# Calculated phonon-limited resistivity at 300 K and mean nearest-neighbour distance of crystals of two elements

Here 16 crystals of two elements are set out with their phonon-limited resistivity at 300 K and mean nearest-neighbour distance. None of these figures is measured: each was computed with PBEsol in the unnamed plane-wave code.

```
crystal	structure	resistivity from phonons at 300 K (μΩ cm)	mean nearest-neighbour distance (Å)
CaIn2	P6_3/mmc	26.10	3.01
InAg3	Cu3Au type	5.03	2.93
Au7Sn	Fm-3m	18.20	2.92
Al6Ag	R-3	6.59	2.82
Al4Ag	I4/m	6.39	2.82
GaAg3	P-3m1	5.85	2.80
TiPd3	Cu3Au type	11.81	2.73
Pt3Ru	P4/mmm	9.52	2.69
TaV	P4/mmm	27.72	2.68
Ta7Ir	Pm-3	58.81	2.64
RuW	Cmmm	14.79	2.62
Cu3Ge	Cu3Au type	5.79	2.59
AlCu3	I4/mmm	4.48	2.55
Al2Ir	P4/mmm	9.54	2.54
AlCu	P3m1	8.00	2.53
VS	WC type	13.66	2.35
```

- At one end of the range of phonon-limited resistivities at 300 K stands Ta7Ir, with 58.81 μΩ cm. At the other end is AlCu3, with 4.48 μΩ cm.
- In this table there is no clear relation between the mean nearest-neighbour distance and the phonon-limited resistivity at 300 K.
- Although Ta7Ir and RuW share practically the same mean nearest-neighbour distance (2.64 Å, 2.62 Å), their phonon-limited resistivities at 300 K of 58.81 μΩ cm and 14.79 μΩ cm are clearly apart.